Crystals of space group C2/m: mean nearest-neighbour distance and formation energy

Below are the mean nearest-neighbour distance and formation energy of 14 crystals of space group C2/m. The values come from PBE calculations done in VASP 6.6.1, not from measurement.

| crystal | mean nearest-neighbour distance (Å) | formation energy (eV/atom) |
|---|---|---|
| Ti4TaAlGa4 | 2.7963 | -0.39 |
| HfTiC2 | 2.2203 | -0.90 |
| HfTa2C3 | 2.2516 | -0.80 |
| Co3Bi2S2 | 2.3115 | -0.24 |
| Ba2LaNbO6 | 2.1991 | -3.04 |
| W2MoSi6 | 2.6062 | -0.39 |
| V2Zn2O7 | 1.7700 | -2.03 |
| Mg5Zn2O7 | 2.1246 | -2.32 |
| Li2P3 | 2.2957 | -0.35 |
| Hf6CN5 | 2.2559 | -1.66 |
| Mg2ZnO3 | 2.1226 | -2.26 |
| Y6AlGaN8 | 2.3367 | -1.34 |
| GdGaO3 | 2.0373 | -2.53 |
| NiCu2 | 2.5162 | 0.02 |

The highest formation energy belongs to NiCu2, at 0.02 eV/atom. The lowest belongs to Ba2LaNbO6, at -3.04 eV/atom. In most cases, the crystal with the larger mean nearest-neighbour distance also has the higher formation energy. Against the tendency, the formation energy of Ba2LaNbO6 is lower than that of V2Zn2O7 (-3.04 eV/atom against -2.03 eV/atom), even though Ba2LaNbO6 has the larger mean nearest-neighbour distance (2.1991 Å against 1.7700 Å). If we take only the 5 crystals that contain oxygen, the mean formation energy is -2.44 eV/atom, compared with -0.67 eV/atom for the remaining ones.